Longitudinal speed of sound, density, Poisson's ratio and bulk modulus in a set of crystals of four elements

Below are the longitudinal speed of sound, density, Poisson's ratio and bulk modulus of 12 crystals of four elements. We calculated them with PET-OMat-S, using UPET 0.3.1.

```
crystal     structure  longitudinal speed of sound (km/s)  density (g/cm³)  Poisson's ratio  bulk modulus (GPa)
Na2FeSnS4       I-42m                                4.10              2.9             0.39                  37
Cu6HS2Cl           C2                                4.32              5.6             0.40                  82
Ga6As3PN2          P1                                5.43              5.3             0.24                  85
K2NbBiO6       P4/mmm                                6.41              5.5             0.19                 110
YZnFeO4           R3m                                6.60              5.0             0.33                 144
HfTa6NbSi8       Amm2                                4.94             10.1             0.34                 167
FeCoNiPt         Pmmm                                4.98             12.3             0.27                 179
TiTaCuRu         P4mm                                5.10             10.9             0.33                 189
HfNbAlN3         P3m1                                6.87              9.0             0.28                 249
DyLuIr6B4      P6/mmm                                5.08             15.8             0.30                 251
NbMoCN         P4/mmm                                7.44              8.3             0.33                 302
Ta8NbWC10        P2/m                                6.36             13.7             0.27                 323
```

- DyLuIr6B4 has the highest density in the table, at 15.8 g/cm³. Na2FeSnS4 has the lowest density, at 2.9 g/cm³.
- Here density and bulk modulus mostly rise together. A higher density usually comes with a higher bulk modulus.
- FeCoNiPt is an exception. Its density is higher than that of NbMoCN (12.3 g/cm³ against 8.3 g/cm³). Yet its bulk modulus is lower: 179 GPa against 302 GPa.
- The mean density is 11.6 g/cm³ for the 3 crystals that contain tantalum, and 7.7 g/cm³ for the rest.